# Calculated mean nearest-neighbour distance and surface energy of films with (001) faces

The table below gives the mean nearest-neighbour distance and surface energy of 11 films with (001) faces. All values were obtained from MEAM calculations carried out in LAMMPS 22 Jul 2025.

```
crystal,crystal structure,film,mean nearest-neighbour distance (Å),surface energy (J/m²)
Fe2Co3(001),I4/mmm,21.3 Å,2.4467,2.744
Fe4Co(001),I4/mmm,7.1 Å,2.4680,2.523
Ni4Pd(001),C2/m,15.9 Å,2.5023,2.005
CoCu5(001),P2/m,6.2 Å,2.5155,1.197
VNi2(001),Immm,11.4 Å,2.5245,2.439
CoPd(001),Fd-3m,7.5 Å,2.5494,1.986
Cu2Pt(001),I4/mmm,4.9 Å,2.5807,1.183
Ti(001),fcc,4.1 Å,2.6709,2.378
Pd(001),fcc,15.5 Å,2.7355,1.735
Ag(001),fcc,6.1 Å,2.8354,0.971
Li(001),fcc,15.1 Å,3.0833,0.406
```

Values of the mean nearest-neighbour distance range from 2.4467 Å for Fe2Co3(001) to 3.0833 Å for Li(001). The mean nearest-neighbour distance broadly decreases as the surface energy increases across the table. Ti(001) and CoCu5(001) depart from this pattern: with 2.378 J/m² against 1.197 J/m², Ti(001) has the higher surface energy, yet its mean nearest-neighbour distance of 2.6709 Å is larger than the 2.5155 Å found for CoCu5(001). VNi2(001) and Ni4Pd(001) likewise run against the trend, since VNi2(001) has the higher surface energy (2.439 J/m² against 2.005 J/m²) but a larger mean nearest-neighbour distance (2.5245 Å against 2.5023 Å).